Below, 10 lead-doped crystals that contain arsenic are listed together with their substitution energy and distance to the site's neighbours. All values were obtained from calculations with SevenNet-l3i5 in SevenNet 0.13.0.

\begin{tabular}{lrrrr}
\hline
crystal & crystal structure & defect & substitution energy (eV) & mean distance to neighbours (Å) \\
\hline
Al2GaAsP2 & P3m1 & Pb-doped, cell of 24 atoms & 1.9 & 2.6716 \\
Al4As3P & Pmm2 & Pb-doped, cell of 32 atoms & 1.6 & 2.7464 \\
NaZnAs & P4/nmm & Pb-doped, cell of 24 atoms & 1.2 & 2.8571 \\
In4AsP3 & Cm & Pb-doped, cell of 32 atoms & 0.8 & 2.7333 \\
AlInAs2 & P-4m2 & Pb-doped, cell of 32 atoms & 0.8 & 2.7908 \\
AlIn5As6 & Cm & Pb-doped, cell of 24 atoms & 0.8 & 2.7779 \\
SrAgAs & P6\_3/mmc & Pb-doped, cell of 24 atoms & 0.7 & 2.8803 \\
Al4Ga2Sb5As & P3m1 & Pb-doped, cell of 48 atoms & 0.7 & 2.9335 \\
Al5InSb3As3 & P3m1 & Pb-doped, cell of 48 atoms & 0.7 & 2.8042 \\
AlInSbAs & P3m1 & Pb-doped, cell of 36 atoms & 0.6 & 2.8613 \\
\hline
\end{tabular}

Among the crystals listed, Pb-doped Al2GaAsP2 has the highest substitution energy, at 1.9 eV, and Pb-doped AlInSbAs the lowest, at 0.6 eV. As a rule, crystals whose substitution energy is higher have a smaller distance to the site's neighbours. One departure is seen for Pb-doped NaZnAs, whose substitution energy of 1.2 eV is higher than the 0.8 eV of Pb-doped In4AsP3, while its distance to the site's neighbours of 2.8571 Å is larger than the 2.7333 Å of Pb-doped In4AsP3. Averaged over the 3 crystals that contain phosphorus, the substitution energy is 1.4 eV, compared with 0.8 eV for the rest of the table. Only neutral defects are considered, and the exchange of atoms is taken to be with the pure elements.